The Debye temperature, Poisson's ratio and mean nearest-neighbour distance of crystals of space group P2/m

The table below lists the Debye temperature, Poisson's ratio and mean nearest-neighbour distance of 14 crystals of space group P2/m, all calculated with EAM in LAMMPS.

| crystal | elastic Debye temperature (K) | Poisson's ratio | mean nearest-neighbour distance (Å) |
|---|---|---|---|
| FeCo2Pt | 286 | 0.38 | 2.5506 |
| Fe2CoCu | 317 | 0.37 | 2.5258 |
| CoNiPt2 | 279 | 0.37 | 2.6033 |
| Fe2CoPd | 325 | 0.37 | 2.5890 |
| FeNi2Pt | 313 | 0.36 | 2.4868 |
| Co2AgPd | 333 | 0.35 | 2.6759 |
| CoAg | 312 | 0.35 | 2.6659 |
| Fe5Co2Ni3 | 355 | 0.35 | 2.5105 |
| TiTa2W3 | 323 | 0.31 | 2.7701 |
| WMo3 | 433 | 0.30 | 2.7290 |
| ReW3 | 430 | 0.30 | 2.6826 |
| TaW3 | 347 | 0.30 | 2.7400 |
| AgMo3 | 389 | 0.29 | 2.7043 |
| AlW7 | 355 | 0.29 | 2.7221 |

On the whole, a higher Poisson's ratio goes with a smaller mean nearest-neighbour distance in this table. For CoNiPt2 and Fe5Co2Ni3 the tendency does not hold. With 0.37, the Poisson's ratio of CoNiPt2 is higher than the 0.35 of Fe5Co2Ni3, yet its mean nearest-neighbour distance, 2.6033 Å, is larger than 2.5105 Å. Of all the entries, TiTa2W3 reaches the largest mean nearest-neighbour distance and FeNi2Pt the smallest mean nearest-neighbour distance, at 2.7701 Å and 2.4868 Å respectively.